The densities of states near the Fermi level in the following table were computed in FLEUR MaX-R8.1 with PW91, for 6 crystals of space group Pnma. I should mention that the geometries were relaxed with PBE before these calculations were done. Unlike the other columns, the mean atomic mass was not calculated but taken from the formula.

```
crystal  mean atomic mass (u)  DOS within 0.2 eV of the Fermi level (states/eV per atom)
NiSi                       43                                                       0.29
TiSi                       38                                                       0.31
HfSi                      103                                                       0.22
PdGe                       90                                                       0.28
PdSi                       67                                                       0.26
MnB                        33                                                       0.51
```

As a rule, a higher density of states near the Fermi level goes with a lower mean atomic mass in this table, with some exceptions. Compare PdGe and PdSi: the density of states near the Fermi level is higher for PdGe (0.28 states/eV per atom, against 0.26 states/eV per atom), but the mean atomic mass is higher (90 u, against 67 u). The lowest density of states near the Fermi level belongs to HfSi, at 0.22 states/eV per atom. The highest belongs to MnB, at 0.51 states/eV per atom.